# A table of computed band gap and ionisation energy for films with (11-20) faces that contain nitrogen

We report the band gap and ionisation energy of 10 films with (11-20) faces that contain nitrogen. All values were computed with HSE06@PBE in GPAW. The geometries come from an earlier relaxation with r2SCAN.

| crystal | crystal structure | film | band gap (eV) | ionisation energy (eV) |
|---|---|---|---|---|
| SrZn2N2(11-20) | P-3m1 | 7.1 Å | 1.40 | 4.24 |
| Al2GaN3(11-20) | P-3m1 | 8.7 Å | 1.71 | 5.52 |
| NaTaN2(11-20) | R-3m | 4.7 Å | 1.73 | 4.32 |
| InAlN2(11-20) | R3m | 8.3 Å | 1.83 | 5.91 |
| MgGeN2(11-20) | R3m | 8.0 Å | 1.88 | 5.83 |
| AlBPN(11-20) | P3m1 | 7.9 Å | 2.50 | 5.64 |
| GaAlN2(11-20) | P3m1 | 4.7 Å | 2.79 | 6.27 |
| AlBN2(11-20) | R3m | 7.1 Å | 3.40 | 5.75 |
| MgSiN2(11-20) | R-3m | 8.5 Å | 3.65 | 5.54 |
| NaCNO(11-20) | R3m | 5.2 Å | 5.69 | 6.98 |

At 6.98 eV, NaCNO(11-20) shows the highest ionisation energy of the set. SrZn2N2(11-20) shows the lowest, with 4.24 eV. We observe a positive trend between the ionisation energy and the band gap. Exceptions may occur. Compare InAlN2(11-20) with MgSiN2(11-20). The ionisation energy is higher for InAlN2(11-20) (5.91 eV against 5.54 eV). The band gap is smaller for InAlN2(11-20) (1.83 eV against 3.65 eV). Al2GaN3(11-20) and MgSiN2(11-20) nearly match in ionisation energy (5.52 eV against 5.54 eV). In band gap they differ clearly (1.71 eV against 3.65 eV).